Calculated band gap, minimum optical phonon frequency and maximum zone-centre phonon frequency without LO shift of crystals of space group I-4m2

For 8 crystals of space group I-4m2, the band gap, minimum optical phonon frequency and maximum zone-centre phonon frequency without LO shift were calculated with r2SCAN using VASP, and the results are given below.

```
crystal,band gap (eV),min. optical phonon at Γ (cm⁻¹),"max. phonon at Γ, no LO shift (cm⁻¹)"
Al3Sb2P,1.190,66.5,389
Al2BSb3,0.309,61.9,508
Hg5Te3Se2,0.000,12.9,152
GaIn2P3,1.222,66.9,349
Hg3Te2Se,0.000,15.5,147
Cd5Te3Se2,0.952,29.1,180
GeSn,0.000,44.5,242
Si5Sn,0.462,93.2,483
```

Crystals with a larger band gap tend to have a higher minimum optical phonon frequency as well. Against this tendency, the minimum optical phonon frequency of Al3Sb2P (66.5 cm⁻¹) is lower than that of Si5Sn (93.2 cm⁻¹), even though the band gap of Al3Sb2P (1.190 eV) is larger than that of Si5Sn (0.462 eV). Another exception is given by Cd5Te3Se2 and Al2BSb3. Although the band gap of Cd5Te3Se2 is larger than that of Al2BSb3 (0.952 eV against 0.309 eV), the minimum optical phonon frequency of Cd5Te3Se2 is lower (29.1 cm⁻¹ against 61.9 cm⁻¹).